## Calculated minimum direct gap, volume per atom and density for crystals of four elements

The table below lists the minimum direct gap, volume per atom and density of 14 crystals of four elements, calculated with r2SCAN in VASP. We should add that the mean atomic mass does not come from the calculations, since it is fixed by the chemical formula alone. Whether all of these crystals can be made is not something calculations of this kind reveal, and some exist only on paper.

```
crystal     structure  minimum direct gap (eV)  mean atomic mass (u)  volume per atom (Å³)  density (g/cm³)
KAlSiO4          P6_3                      5.3                 22.59                  14.4            2.603
Mg4ZnCdO6       P-3m1                      2.8                 30.92                  10.0            5.148
YAl2GaN4        P-42m                      3.0                 33.58                  12.4            4.484
Ca3ZrSn2O9       Cmmm                      3.8                 39.52                  13.4            4.912
KMg4As2P       P4/mmm                      1.7                 39.64                  24.7            2.667
Sr2HfTiO6        C2/m                      3.2                 49.76                  12.8            6.465
KLaSn2O6        Fm-3m                      2.3                 51.14                  13.3            6.362
Ba2TiSnO6       Fm-3m                      3.4                 53.72                  13.4            6.644
Cs2NiBrCl5       I4mm                      0.7                 64.63                  30.2            3.553
K2PdBr3Cl        Amm2                      1.4                 65.68                  32.6            3.342
ZrSnPb2O6          Cm                      3.1                 72.03                  14.2            8.398
Ge4SnTe2S3        R3m                      0.7                 76.06                  24.7            5.108
BaHgGeSe4        Ama2                      1.6                103.78                  30.7            5.609
ZnPbTeS           R3m                      1.6                108.06                  30.8            5.821
```

Of the crystals in the table, K2PdBr3Cl has the largest volume per atom, 32.6 Å³, and Mg4ZnCdO6 the smallest, 10.0 Å³. The table suggests that the mean atomic mass generally follows the volume per atom: crystals whose volume per atom is larger mostly have a mean atomic mass that is higher too. Looking closely, KAlSiO4 and Sr2HfTiO6 do not fit the pattern. The volume per atom is 14.4 Å³ for KAlSiO4 and 12.8 Å³ for Sr2HfTiO6, while the mean atomic mass is 22.59 u for KAlSiO4 and 49.76 u for Sr2HfTiO6, so the mean atomic mass of KAlSiO4 is lower. Another case of this kind is KMg4As2P set beside Ba2TiSnO6: the volume per atom of KMg4As2P is larger (24.7 Å³ versus 13.4 Å³), whereas its mean atomic mass is lower, 39.64 u against 53.72 u for Ba2TiSnO6. Although the volume per atom of Cs2NiBrCl5, 30.2 Å³, is close to that of ZnPbTeS, 30.8 Å³, the mean atomic mass of the two is clearly different: 64.63 u against 108.06 u.